**Computed formation energies for a set of crystals that contain germanium**

Below we give the formation energies for 6 crystals that contain germanium, as calculated with r2SCAN in GPAW. We derive the mean atomic mass from each formula, independently of the calculations.

| crystal | structure | mean atomic mass (u) | formation energy (eV/atom) |
|---|---|---|---|
| GaPt6SiGe | P-6 | 148.99 | −0.5313 |
| ZrTi2TaSi6Ge2 | C2 | 56.81 | −0.4532 |
| CuAg3Ge2S6 | P1 | 60.40 | −0.3160 |
| Nb6GaGe | Pm-3 | 87.47 | −0.2884 |
| Be2Ge | antifluorite | 30.22 | 0.2343 |
| Si7Ge2SnC2 | Cm | 40.38 | 0.2966 |

The table spans formation energy values between −0.5313 eV/atom, for GaPt6SiGe, and 0.2966 eV/atom, for Si7Ge2SnC2. The formation energy and the mean atomic mass run in opposite directions: where the formation energy is higher, the mean atomic mass is usually lower. Compared with ZrTi2TaSi6Ge2, Nb6GaGe has a higher formation energy (−0.2884 eV/atom against −0.4532 eV/atom), yet a higher mean atomic mass (87.47 u against 56.81 u), contrary to the trend.